Shown below are 13 crystals of space group I-4m2 with their longitudinal speed of sound and elastic constant C44. All values were calculated with MACE-MPA-0 using MACE 0.3.16. Calculations of this kind do not show whether all of these crystals can be made, and some of them exist only on paper.

\begin{tabular}{lrr}
\hline
crystal & longitudinal speed of sound (km/s) & C44 (GPa) \\
\hline
In3SbN2 & 3.542 & 7 \\
MgScSe2I & 3.748 & 12 \\
Cd5Te4Se & 3.041 & 18 \\
Mg2HgTe2Se & 3.363 & 19 \\
KFeNiAs2 & 3.680 & 20 \\
GaIn2AsP2 & 4.639 & 39 \\
ZrHfSiSnO8 & 6.744 & 39 \\
Zr2SiSnO8 & 7.418 & 48 \\
Ga3AsP2 & 5.511 & 52 \\
GeSnO4 & 6.416 & 57 \\
YTaSi2O8 & 7.494 & 76 \\
ZrCoNiSi2 & 6.826 & 109 \\
FeCoPt2 & 4.710 & 123 \\
\hline
\end{tabular}

As a rule, the crystals with the higher longitudinal speed of sound are also those whose elastic constant C44 is higher. The trend does not hold everywhere. Compared with FeCoPt2, Zr2SiSnO8 has a higher longitudinal speed of sound (7.418 km/s against 4.710 km/s), but its elastic constant C44 is lower (48 GPa against 123 GPa). The highest elastic constant C44 in the table belongs to FeCoPt2 (123 GPa), the lowest to In3SbN2 (7 GPa).